The table lists static permittivity, effective hole mass, electronic permittivity and birefringence for 12 crystals that contain boron. All values were calculated with r2SCAN in the unnamed plane-wave code.

| crystal | structure | static relative permittivity | hole mass (mₑ) | electronic relative permittivity | birefringence, extraordinary less ordinary index |
|---|---|---|---|---|---|
| LiPbBO4 | I-4 | 10.52 | 2.555 | 4.2 | 0.078 |
| AlAg2BS4 | I-4 | 8.47 | 0.914 | 6.1 | -0.098 |
| LiBS2 | I-42d | 7.51 | 0.495 | 5.1 | 0.014 |
| GaAg2BS4 | I-4 | 9.38 | 0.847 | 6.7 | -0.083 |
| BN | wurtzite | 6.86 | 0.666 | 4.5 | 0.035 |
| SiBPN4 | R3 | 6.39 | 1.158 | 3.6 | -0.017 |
| LiMg4B3N6 | Im-3m | 26.04 | 1.114 | 4.2 | 0.000 |
| BAs | zinc blende | 9.37 | 0.219 | 9.3 | 0.000 |
| BSbO4 | I4_1/amd | 11.93 | 1.758 | 4.2 | -0.023 |
| Al2GaB3N6 | P3m1 | 10.24 | 0.708 | 4.8 | 0.002 |
| BSb | zinc blende | 11.39 | 0.194 | 10.8 | 0.000 |
| BN | zinc blende | 6.93 | 0.503 | 4.5 | 0.000 |

- The table shows a tendency. As the effective hole mass grows, the electronic permittivity mostly falls.
- Compare AlAg2BS4 with BN (zinc blende). The effective hole mass of AlAg2BS4 is larger: 0.914 mₑ against 0.503 mₑ. The electronic permittivity of AlAg2BS4 is higher: 6.1 against 4.5.
- The effective hole mass is largest for LiPbBO4 (2.555 mₑ). It is smallest for BSb (0.194 mₑ).
- The mean effective hole mass is 1.388 mₑ for crystals that contain lithium. There are 3 of them. The remaining crystals average 0.774 mₑ.